**Band gap and mean nearest-neighbour distance of sheets that contain platinum**

The band gap and mean nearest-neighbour distance reported here for 6 sheets that contain platinum are calculated values. I obtained them with r2SCAN+rVV10, as implemented in VASP 6.6.1, and list them in the table.

| crystal | form | band gap (eV) | mean nearest-neighbour distance (Å) |
|---|---|---|---|
| Pt2Se3S | single layer | 1.62 | 2.4525 |
| PtSe2 | parallel, Se over Se | 1.21 | 2.5094 |
| PtTeSe | single layer | 0.65 | 2.5953 |
| PtS | single layer | 0.00 | 2.3143 |
| PtSe | single layer | 0.00 | 2.4372 |
| PtTe | single layer | 0.00 | 2.5987 |

Across this set, the mean nearest-neighbour distance does not follow the band gap in any clear way.